Elastic constant C12 and minimum optical phonon frequency of crystals of space group R-3m, calculated values

The table lists the elastic constant C12 and minimum optical phonon frequency of 10 crystals of space group R-3m, calculated with EAM in LAMMPS.

| crystal | C12 (GPa) | min. optical phonon at Γ (cm⁻¹) |
|---|---|---|
| Zr2Ti3 | 84.41 | 133.4 |
| Cu3Ag2 | 85.65 | 51.2 |
| FeCu | 101.47 | 94.9 |
| Co2Ag3 | 109.25 | 55.1 |
| Fe3Pd2 | 122.52 | 56.2 |
| NiCu2Pt | 125.28 | 57.7 |
| Ni2PdPt | 143.77 | 59.0 |
| FeCo2Pd4 | 148.39 | 45.3 |
| Pd2Pt3 | 232.65 | 43.1 |
| PdPt4 | 234.94 | 43.1 |

The elastic constant C12 ranges from 84.41 GPa for Zr2Ti3 to 234.94 GPa for PdPt4. In general, the elastic constant C12 is lower where the minimum optical phonon frequency is higher, although the trend is not strict. Ni2PdPt and Cu3Ag2 run against this tendency. The minimum optical phonon frequency of Ni2PdPt is higher (59.0 cm⁻¹ against 51.2 cm⁻¹), yet its elastic constant C12 is higher (143.77 GPa against 85.65 GPa).